The table lists the distance to the site's neighbours, maximum atomic spin moment and change in volume per atom of 9 point defects in crystals that contain sulfur. All values were calculated with PBEsol in VASP.

```
crystal  crystal structure                                               defect  mean distance to neighbours (Å)  max. spin moment of an atom (μB)  change in volume (%)
SiSeS                   P1                                              12.5% P                           2.2490                              0.30                -1.739
CdHgS2                  Cm  12.5% Mn, +0.8% biaxial strain in the (10-10) plane                           2.3868                              4.15                -0.937
MgCr2S4             spinel                                             12.5% Pd                           2.4318                              2.89                 0.258
Pb2SO5                C2/m                                               25% In                           2.4450                              0.42                -1.786
In2S3                   Cc                                             12.5% Mg                           2.4530                              0.33                 0.425
Zn4SeS3              P-43m                           Ga-doped, cell of 32 atoms                           2.4669                              0.23                 1.308
MgS               wurtzite                                             6.25% As                           2.5925                              0.31                 1.181
Li3NbS4              P-43m                                               25% As                           2.6832                              0.29                 1.875
HfSO                 P2_13                           As-doped, cell of 24 atoms                           2.9382                              0.28                 0.862
```

The distance to the site's neighbours ranges from 2.2490 Å for SiSeS with 12.5% P to 2.9382 Å for As-doped HfSO. The change in volume per atom and the distance to the site's neighbours tend to rise together. A larger change in volume per atom mostly goes with a larger distance to the site's neighbours.

The tendency does not hold for CdHgS2 with 12.5% Mn and Pb2SO5 with 25% In. The change in volume per atom of CdHgS2 with 12.5% Mn is larger (-0.937 %, against -1.786 % for Pb2SO5 with 25% In). Its distance to the site's neighbours is smaller (2.3868 Å, against 2.4450 Å). Ga-doped Zn4SeS3 and As-doped HfSO are another exception. Ga-doped Zn4SeS3 has the larger change in volume per atom (1.308 % against 0.862 %), but its distance to the site's neighbours is smaller: 2.4669 Å against 2.9382 Å.